Calculated volume per atom, density of states near the Fermi level and formation energy for crystals that contain vanadium

For 8 crystals that contain vanadium, the table gives the volume per atom, density of states near the Fermi level and formation energy as calculated with PBE+D3(BJ) in GPAW 26.7.0. The formula fixes the mean atomic mass, so no calculation enters it.

```
crystal,volume per atom (Å³),mean atomic mass (u),DOS within 0.2 eV of the Fermi level (states/eV per atom),formation energy (eV/atom)
VSbP2Br2 (P-6m2),23.10,65.7,0.57,-0.27
VBiP2Br2 (P-6m2),23.75,80.3,0.55,-0.35
VAsBr (P3m1),19.50,68.6,0.71,-0.35
VSbS4 (P-6m2),19.23,50.2,0.52,-0.42
VReTe2S2 (P-6m2),18.74,92.7,0.53,-0.44
VSnSe4 (P3m1),22.57,80.9,0.42,-0.44
V2TeSe2S (P3m1),19.67,69.9,0.51,-0.65
VSnS4 (P2/m),19.49,49.6,0.45,-0.66
```

The formation energy and the density of states near the Fermi level mostly go up together in this table. The tendency fails for VSnSe4 against V2TeSe2S: the formation energy of VSnSe4 is higher (−0.44 eV/atom versus −0.65 eV/atom), and still its density of states near the Fermi level is lower (0.42 states/eV per atom versus 0.51 states/eV per atom).

Splitting the table, we find a mean formation energy of −0.32 eV/atom among the 3 crystals that contain bromine and −0.52 eV/atom among the remaining ones. VSbP2Br2 has the highest formation energy in the table, −0.27 eV/atom, and VSnS4 has the lowest formation energy, −0.66 eV/atom.